Values of elastic constant C12 and lattice parameter a calculated for crystals with the bcc structure

The table lists the calculated elastic constant C12 and lattice parameter a of 13 crystals with the bcc structure. All values were obtained with MACE-MPA-0 in MACE.

| crystal | C12 (GPa) | a (Å) |
|---|---|---|
| Rb | 5.3 | 5.6128 |
| Na | 6.9 | 4.1838 |
| Sr | 11.8 | 4.7663 |
| Li | 14.7 | 3.4297 |
| In | 33.8 | 3.8031 |
| Mg | 38.4 | 3.5656 |
| Mn | 91.6 | 2.8012 |
| Ti | 94.9 | 3.2391 |
| Nb | 120.2 | 3.3170 |
| Cu | 131.5 | 2.8935 |
| Au | 142.8 | 3.3146 |
| Mo | 202.8 | 3.1512 |
| Ru | 347.1 | 3.0694 |

Where the lattice parameter a is larger, the elastic constant C12 is mostly lower. One deviation from the trend is found when Au is compared with Mn: with a larger lattice parameter a (3.3146 Å against 2.8012 Å), Au nevertheless has an elastic constant C12 that is higher (142.8 GPa against 91.6 GPa). The elastic constant C12 ranges from 5.3 GPa for Rb to 347.1 GPa for Ru.